**Crystals of space group P3m1: volume per atom, Young's modulus and elastic constant C44**

The table below lists the volume per atom, Young's modulus and elastic constant C44 of 12 crystals of space group P3m1, as calculated with PBEsol in the unnamed code.

| crystal | volume per atom (Å³) | Young's modulus (GPa) | C44 (GPa) |
|---|---|---|---|
| CaMgZnO3 | 13.6 | 58 | 7.34 |
| HfCdN2 | 13.4 | 167 | 25.94 |
| MgGeSbN | 20.5 | 55 | 8.42 |
| TiCrSiC3 | 11.3 | 102 | 5.42 |
| Ga2In4As3N3 | 19.6 | 72 | 23.33 |
| CoNiPd | 12.0 | 253 | 84.45 |
| MgCd5Te3Se3 | 30.8 | 38 | 11.65 |
| TaMoCS | 12.6 | 418 | 212.80 |
| Mg2Zn2SeS3 | 21.6 | 62 | 18.88 |
| GaIn2P3 | 23.6 | 94 | 32.35 |
| ScAgS2 | 20.1 | 60 | 13.86 |
| Hf2VCN2 | 10.7 | 439 | 202.95 |

The Young's modulus ranges from 38 GPa for MgCd5Te3Se3 to 439 GPa for Hf2VCN2. For most entries, a larger volume per atom is accompanied by a lower Young's modulus. An exception is found in GaIn2P3 and CaMgZnO3: GaIn2P3 has the larger volume per atom of the two (23.6 Å³ against 13.6 Å³), yet its Young's modulus is higher than that of CaMgZnO3 (94 GPa against 58 GPa). The 3 crystals that contain carbon have a mean Young's modulus of 320 GPa, the others one of 95 GPa.